This table covers 8 crystals of space group Fm-3m. For each, it gives the density of states near the Fermi level and lattice parameter a. We calculated them with revPBE in VASP 6.6.1.

```
crystal    DOS within 0.2 eV of the Fermi level (states/eV per atom)  a (Å)
Ni3Pt                                                          1.633  5.856
Ni3Pd                                                          1.560  5.845
Ni3Sn                                                          0.747  5.977
Ni3Sb                                                          0.704  5.970
CaLaRu2O6                                                      0.495  7.954
Sr2OsGeO6                                                      0.391  7.919
CaLaTa2O6                                                      0.340  8.140
CaLaTi2O6                                                      0.276  7.895
```

The lattice parameter a tends to fall as the density of states near the Fermi level rises. When the density of states near the Fermi level is higher, the lattice parameter a is mostly smaller. CaLaRu2O6 and CaLaTi2O6 break the pattern. The density of states near the Fermi level is 0.495 states/eV per atom for CaLaRu2O6 and 0.276 states/eV per atom for CaLaTi2O6. The lattice parameter a is 7.954 Å for CaLaRu2O6 and 7.895 Å for CaLaTi2O6, so that of CaLaRu2O6 is larger. Ni3Pt has the highest density of states near the Fermi level in the table, 1.633 states/eV per atom. CaLaTi2O6 has the lowest, 0.276 states/eV per atom.